# Table of calculated elastic constant C44 and elastic constant C13 for crystals that contain tungsten

For 8 crystals that contain tungsten, the elastic constant C44 and elastic constant C13 were calculated with PET-OMat-S+D3(BJ) using UPET. The results are collected in the following table. The mean atomic mass is obtained from the composition and does not depend on the calculations.

```
crystal,mean atomic mass (u),C44 (GPa),C13 (GPa)
Li2ZrWO6 (R3),38.5,83.20,84.6
Li2TiWO6 (R3),34.2,76.22,79.6
WMoTe2S2 (P-6m2),99.9,21.05,16.8
W2Mo2Te3Se5 (P3m1),111.4,18.73,17.3
WSeS (P-3m1),98.3,14.12,15.3
WS2 (P6_3/mmc),82.7,13.30,12.9
WMo3S8 (P-6m2),60.7,12.89,11.0
WMoO4 (P-6m2),57.3,9.15,7.8
```

Of the crystals in the table, Li2ZrWO6 has the highest elastic constant C44 at 83.20 GPa, and WMoO4 the lowest at 9.15 GPa. In general, the elastic constant C44 is higher where the elastic constant C13 is higher, with some exceptions. The tendency does not hold for W2Mo2Te3Se5 and WMoTe2S2: with 17.3 GPa the elastic constant C13 of W2Mo2Te3Se5 is higher than the 16.8 GPa of WMoTe2S2, while the elastic constant C44 of W2Mo2Te3Se5, 18.73 GPa, is lower than that of WMoTe2S2, 21.05 GPa. Averaged over the 3 crystals that contain oxygen, the elastic constant C44 is 56.19 GPa. For the others, the average is 16.02 GPa.